# Table of birefringence, mean nearest-neighbour distance and refractive index for crystals of three elements

For 7 crystals of three elements, the birefringence, mean nearest-neighbour distance and refractive index were calculated with r2SCAN using the unnamed plane-wave code. The values are given below. The mean atomic mass in the table is not a result of the calculations but follows directly from the formula.

```
crystal	birefringence, extraordinary less ordinary index	mean nearest-neighbour distance (Å)	mean atomic mass (u)	long-wavelength refractive index
Y3AlO6 (R3)	-0.052	2.0339	39	2.0
Cs2ZrBr6 (Fm-3m)	0.000	2.9165	93	1.8
Li4ClF3 (Pm-3m)	0.000	2.1935	15	1.5
TiSnO4 (I-4m2)	-0.060	1.9855	38	2.2
KNbO3 (R-3)	-0.322	2.0562	36	1.9
K3TaO8 (I-42m)	0.020	1.8384	36	1.6
BaPb3O4 (I4mm)	-0.159	2.3389	103	2.3
```

Of all entries, K3TaO8 has the highest birefringence, at 0.020, while KNbO3 has the lowest birefringence, at -0.322. Refractive index and birefringence run roughly against each other: the crystals with a higher refractive index mostly have a lower birefringence. Exceptions exist, such as TiSnO4 compared with KNbO3. The refractive index of TiSnO4 (2.2) is higher than that of KNbO3 (1.9), but its birefringence (-0.060) is higher than -0.322.